Calculated defect formation energy, maximum shift of a host atom and outward shift of the neighbours of point defects in crystals that contain lead

For each of 9 point defects in crystals that contain lead, the table gives the defect formation energy, maximum shift of a host atom and outward shift of the neighbours as calculated with SevenNet-l3i5+D3(BJ) in SevenNet 0.13.0.

| crystal | crystal structure | defect | defect formation energy (eV) | max. shift of a host atom (Å) | mean outward shift of neighbours (Å) |
|---|---|---|---|---|---|
| ZrTiPb2O6 | Cm | O vacancy (next to 1 Ti and 1 Zr), cell of 29 atoms | 5.2 | 0.7 | 0.0 |
| ScNbPb2O6 | Amm2 | O vacancy (next to 1 Nb), cell of 29 atoms | 4.7 | 0.6 | 0.3 |
| ZrHfPb2O6 | R3m | Pb vacancy (site 1 of 2), cell of 29 atoms | 4.5 | 0.2 | 0.2 |
| NbAlPb2O6 | P4/mmm | O vacancy (next to 2 Al), cell of 29 atoms | 4.3 | 0.3 | 0.3 |
| Pb2I3Br | P3m1 | Pb vacancy (next to 3 Br and 3 I), cell of 23 atoms | 2.7 | 0.3 | 0.0 |
| BaPbF6 | R-3m | F vacancy, +1.6% biaxial strain in the (0001) plane, cell of 23 atoms | 2.5 | 0.4 | 0.0 |
| Cd2PbTe2Se | Cm | Te vacancy (site 4 of 4), cell of 35 atoms | 1.6 | 1.0 | -0.8 |
| GePbO4 | Cmmm | O vacancy (4-fold site), cell of 23 atoms | 1.2 | 1.8 | -0.2 |
| HfTiPb2O6 | Amm2 | Hf-on-Pb antisite, cell of 30 atoms | -2.3 | 0.9 | -0.3 |

The largest maximum shift of a host atom in the table belongs to the O vacancy in GePbO4, at 1.8 Å, and the smallest to the Pb vacancy in ZrHfPb2O6, at 0.2 Å. On the whole, a larger outward shift of the neighbours goes with a smaller maximum shift of a host atom. The tendency does not hold for the O vacancy in ScNbPb2O6 and the Pb vacancy in Pb2I3Br. Here the crystal with the larger outward shift of the neighbours, the O vacancy in ScNbPb2O6 (0.3 Å against 0.0 Å), has the larger maximum shift of a host atom (0.6 Å against 0.3 Å).

All defects are taken to be neutral, with energies referred to exchange of atoms with the pure elements.